This table gives calculated density, mean nearest-neighbour distance and bulk modulus for 8 crystals of space group P-6. The calculations used PBEsol and were run in VASP 6.6.1.

```
crystal     density (g/cm³)  mean nearest-neighbour distance (Å)  bulk modulus (GPa)
Ta2MoN3                12.5                               2.0618                 320
Ta2VN3                 12.0                               2.0463                 306
Ca3Ag3AsP2              5.5                               2.7367                  75
Ca3Ag3As2P              5.7                               2.7547                  74
Ca3Ag3BiP2              6.2                               2.7874                  67
La2Br3F3                5.6                               2.6974                  56
La2Br3Cl3               4.7                               2.9797                  34
La2I3Br3                5.5                               3.1636                  28
```

Of the crystals listed, Ta2MoN3 has the highest density, at 12.5 g/cm³, and La2Br3Cl3 has the lowest, at 4.7 g/cm³. Crystals with a higher density generally have a higher bulk modulus as well. Compared with Ca3Ag3AsP2, Ca3Ag3BiP2 has a higher density (6.2 g/cm³ versus 5.5 g/cm³) but a lower bulk modulus (67 GPa versus 75 GPa), contrary to the general pattern. Taken as a group, the 3 crystals that contain lanthanum average 5.3 g/cm³ in density. The others average 8.4 g/cm³.